This table covers 10 crystals of three elements. Their formation energy and minimum direct gap were calculated in GPAW at the PBE level. Mean atomic mass is set by the formula alone and is not a calculated quantity.

| crystal | structure | formation energy (eV/atom) | mean atomic mass (u) | minimum direct gap (eV) |
|---|---|---|---|---|
| Mg3Cd5Te8 | Cm | -0.62 | 103 | 1.13 |
| Mg4HgTe5 | Imm2 | -0.74 | 94 | 1.41 |
| ZnCd3Se4 | P-43m | -0.64 | 90 | 0.62 |
| Na2WSe4 | P-62m | -0.54 | 78 | 0.24 |
| SrMgBr4 | R-3m | -1.73 | 72 | 3.15 |
| LaYS3 | P3m1 | -2.08 | 65 | 2.25 |
| K2BaS2 | P-3m1 | -1.44 | 56 | 2.75 |
| TaNbO5 | Pmn2_1 | -2.75 | 51 | 2.90 |
| HfTiO4 | I4_1md | -3.20 | 48 | 2.52 |
| LiBS2 | R3m | -0.53 | 20 | 1.10 |

Across the table, minimum direct gap and formation energy mostly move in opposite directions, a larger minimum direct gap usually meaning a lower formation energy. SrMgBr4 runs against this trend: its minimum direct gap is larger than that of HfTiO4 (3.15 eV against 2.52 eV), yet its formation energy, at -1.73 eV/atom, is higher than the -3.20 eV/atom of HfTiO4. Of all entries, LiBS2 has the highest formation energy, at -0.53 eV/atom, and HfTiO4 the lowest, at -3.20 eV/atom.